### Computed mean nearest-neighbour distance, formation energy and density for crystals of two elements

What we had here were 10 crystals of two elements, and for each of them we calculated the mean nearest-neighbour distance, formation energy and density with RPBE, using SIESTA.

| crystal | structure | mean nearest-neighbour distance (Å) | formation energy (eV/atom) | density (g/cm³) |
|---|---|---|---|---|
| AgAu3 | Cu3Au type | 2.9885 | -0.046 | 15.371 |
| AgAu | P4/mmm | 2.9703 | -0.059 | 13.414 |
| HfN | zinc blende | 2.1395 | -1.512 | 10.600 |
| HfO2 | P4_2/mnm | 2.1119 | -3.497 | 8.952 |
| NbCu | CsCl type | 2.7267 | 0.216 | 8.323 |
| LiAg2 | P-62m | 2.7482 | -0.169 | 7.172 |
| BSb | zinc blende | 2.3141 | 0.363 | 5.769 |
| ZrC | zinc blende | 2.2160 | -0.364 | 5.116 |
| AlSb | zinc blende | 2.7187 | -0.219 | 3.992 |
| MgO | P6_3/mmc | 2.0682 | -2.641 | 2.799 |

There was a rough trend: a higher formation energy tended to come with a larger mean nearest-neighbour distance. Take BSb and AgAu. BSb had a higher formation energy (0.363 eV/atom vs. -0.059 eV/atom) but a smaller mean nearest-neighbour distance (2.3141 Å vs. 2.9703 Å), which went against the trend. The largest mean nearest-neighbour distance in the table belonged to AgAu3 (2.9885 Å), and the smallest mean nearest-neighbour distance belonged to MgO (2.0682 Å).